Listed are 11 films that contain silicon. For each, density of states near the Fermi level, mean nearest-neighbour distance, work function and surface energy were calculated with PBE, using VASP.

| crystal | crystal structure | film | DOS within 0.2 eV of the Fermi level (states/eV per atom) | mean nearest-neighbour distance (Å) | work function (eV) | surface energy (J/m²) |
|---|---|---|---|---|---|---|
| TaSi2(110) | I4/mmm | 9.3 Å | 0.59 | 2.66 | 4.08 | 2.15 |
| Ti2Si3Ge(100) | C2 | 8.5 Å | 0.49 | 2.56 | 4.21 | 1.67 |
| LaIrSi3(100) | I4mm | 4.3 Å | 0.65 | 2.55 | 4.13 | 1.30 |
| CdSiAs2(11-20) | R3m | 6.2 Å | 0.62 | 2.43 | 5.05 | 0.26 |
| Pd2SiGe(100) | Pmn2_1 | 6.9 Å | 0.38 | 2.43 | 4.46 | 1.14 |
| Si4GePb(11-20) | P3m1 | 4.1 Å | 0.53 | 2.42 | 4.55 | 0.76 |
| Ti2CoNiSi2(100) | Pmn2_1 | 5.5 Å | 1.04 | 2.38 | 4.47 | 2.48 |
| NiPdSiGe(100) | Pmn2_1 | 5.0 Å | 0.39 | 2.34 | 4.46 | 1.18 |
| CoNiSi4(101) | P4/mmm | 9.3 Å | 0.23 | 2.31 | 5.01 | 1.27 |
| AlCo2Si2(10-10) | P-3m1 | 10.2 Å | 0.51 | 2.28 | 4.72 | 2.20 |
| MoSiC2(11-20) | R3m | 7.8 Å | 0.47 | 1.89 | 4.57 | 1.82 |

Mean nearest-neighbour distance: maximum 2.66 Å for TaSi2(110), minimum 1.89 Å for MoSiC2(11-20). Crystals with a larger work function tend to have a smaller mean nearest-neighbour distance. CdSiAs2(11-20) and NiPdSiGe(100) do not follow this tendency. The work function of CdSiAs2(11-20) is larger (5.05 eV vs. 4.46 eV), yet its mean nearest-neighbour distance is larger than that of NiPdSiGe(100) (2.43 Å vs. 2.34 Å). Work function is almost equal for Si4GePb(11-20) (4.55 eV) and MoSiC2(11-20) (4.57 eV), whereas mean nearest-neighbour distance is 2.42 Å and 1.89 Å respectively.